Here are calculated values for 6 crystals of four elements, covering mean nearest-neighbour distance, maximum atomic spin moment and density, obtained with SOGGA using VASP 6.6.1. The mean atomic mass is included for reference and follows from the formula, not from any calculation.

| crystal | mean nearest-neighbour distance (Å) | mean atomic mass (u) | max. spin moment of an atom (μB) | density (g/cm³) |
|---|---|---|---|---|
| Mn3Ni7PdPt (Pmmm) | 2.48 | 73 | 3.3 | 10.502 |
| TiMnCo4Sn2 (P4/nmm) | 2.56 | 72 | 3.2 | 9.119 |
| TiMnCo4Sn2 (P4/mmm) | 2.57 | 72 | 3.3 | 9.115 |
| Ba2LuRuO6 (Fm-3m) | 2.16 | 65 | 1.8 | 7.753 |
| BaWMoO6 (P312) | 2.03 | 57 | 1.4 | 6.267 |
| CoCu2GeSe4 (I-42m) | 2.33 | 72 | 1.7 | 5.868 |

The density is highest for Mn3Ni7PdPt, at 10.502 g/cm³, and lowest for CoCu2GeSe4, at 5.868 g/cm³. As a rough rule in this table, the density is higher for crystals whose maximum atomic spin moment is larger, although not every pair follows it.

One pair that goes against the trend is TiMnCo4Sn2 (P4/mmm) and TiMnCo4Sn2 (P4/nmm). The maximum atomic spin moment is 3.3 μB for TiMnCo4Sn2 (P4/mmm) and 3.2 μB for TiMnCo4Sn2 (P4/nmm), while the density is 9.115 g/cm³ and 9.119 g/cm³, so the density of TiMnCo4Sn2 (P4/mmm) is lower despite its larger maximum atomic spin moment. Splitting the table, the 3 crystals that contain manganese come to a mean density of 9.579 g/cm³, and the others to 6.629 g/cm³. Whether all of these crystals can actually be made is not something these calculations can answer, and some have so far existed only on paper.